**A table of degree of spin polarisation near the Fermi level, maximum atomic spin moment and Fermi velocity for crystals of two elements**

Using FLEUR with WC, the degree of spin polarisation near the Fermi level, maximum atomic spin moment and Fermi velocity were calculated for 10 crystals of two elements. The table below shows what came out. Before these calculations, the crystal structures had been relaxed with r2SCAN. The mean atomic mass in the table comes from the formula of each crystal, not from the calculations.

| crystal | mean atomic mass (u) | degree of spin polarisation (%) | max. spin moment of an atom (μB) | mean Fermi velocity (×10⁵ m/s) |
|---|---|---|---|---|
| MnB2 (P6/mmm) | 25.52 | 6.5 | 2.00 | 4.0 |
| CoSi (CsCl type) | 43.51 | 56.9 | 0.52 | 2.6 |
| MnFe (CsCl type) | 55.39 | 49.3 | 1.81 | 2.9 |
| MnCo (CsCl type) | 56.94 | 82.2 | 2.74 | 3.2 |
| MnGa2 (P4/mmm) | 64.79 | 2.8 | 1.64 | 4.2 |
| VRh (CsCl type) | 76.93 | 53.7 | 1.19 | 2.9 |
| CoRu (CsCl type) | 80.00 | 38.9 | 1.52 | 3.0 |
| Fe3Pt (Cu3Au type) | 90.65 | 56.0 | 2.75 | 3.0 |
| MnIr (Cmmm) | 123.58 | 13.1 | 3.22 | 4.6 |
| MnPt3 (Cu3Au type) | 160.04 | 25.8 | 3.74 | 3.9 |

In this table, a higher Fermi velocity mostly comes with a lower degree of spin polarisation near the Fermi level. We should read this as a tendency, since not every pair of crystals follows it. One exception is given by MnCo and MnFe, with values of Fermi velocity of 3.2 ×10⁵ m/s and 2.9 ×10⁵ m/s and values of degree of spin polarisation near the Fermi level of 82.2 % and 49.3 %. Here the crystal with the higher Fermi velocity, MnCo, has the higher degree of spin polarisation near the Fermi level. It helps to compare groups. Among the 6 crystals that contain manganese, the Fermi velocity averages 3.8 ×10⁵ m/s, whereas the remaining crystals average 2.9 ×10⁵ m/s.